Table of density and lattice parameter a for crystals of space group P-62m that contain silicon

We look at 11 crystals of space group P-62m that contain silicon in this table. The density and lattice parameter a were calculated with PBE, using CP2K. No calculation is behind the mean atomic mass. You can read it off the formula.

```
crystal,mean atomic mass (u),density (g/cm³),a (Å)
Ti3Co3Si2Ge,49.91,6.24,6.058
RuMoSi,75.03,8.77,6.191
TiReSi,87.39,10.05,6.804
Ti3Ir3Si2Ge,94.34,10.47,6.313
RuWSi,104.33,12.24,6.174
PdIrSi,108.91,12.50,6.323
PdPtSi,109.86,12.37,6.458
ZrHfW2Si2,115.59,11.46,7.053
ZrHfRe2Si2,116.38,12.07,6.974
Pt2Si,139.41,15.57,6.526
Pt6SiGe2,149.31,15.98,6.678
```

Of all crystals here, ZrHfW2Si2 has the largest lattice parameter a: 7.053 Å. Ti3Co3Si2Ge has the smallest lattice parameter a: 6.058 Å. In most cases a higher mean atomic mass goes with a larger lattice parameter a. Compare PdIrSi with TiReSi. The mean atomic mass is 108.91 u for PdIrSi and 87.39 u for TiReSi. By the tendency, you would expect the opposite of what we find: the lattice parameter a of PdIrSi is smaller, 6.323 Å against 6.804 Å.